Calculated density and volume per atom for crystals that contain copper

For 6 crystals that contain copper, PBE calculations in the unnamed plane-wave code yield the density and volume per atom shown in the table. Unlike the other columns, the mean atomic mass follows from the formula rather than from the calculations.

```
crystal              density (g/cm³)  volume per atom (Å³)  mean atomic mass (u)
Ti2CuS4 (spinel)               3.800                 17.95                  41.1
AlInCu2F8 (Immm)               4.131                 14.10                  35.1
Ba2YCu3O6 (P4/mmm)             5.924                 15.19                  54.2
BaCu2As2 (I4/mmm)              6.555                 20.99                  82.9
CuAuSn2 (Imm2)                 9.561                 21.62                 124.5
In3CuAu2PdSn (Pmm2)           10.427                 20.45                 128.4
```

The volume per atom ranges from 14.10 Å³ for AlInCu2F8 up to 21.62 Å³ for CuAuSn2. In general, where the mean atomic mass is higher, the volume per atom is larger too. Compare Ba2YCu3O6 and Ti2CuS4. The mean atomic mass of Ba2YCu3O6 is higher, 54.2 u against 41.1 u, yet its volume per atom of 15.19 Å³ is smaller than the 17.95 Å³ of Ti2CuS4.

Whether all of these crystals can be made lies outside what these calculations show, and some of them exist only on paper.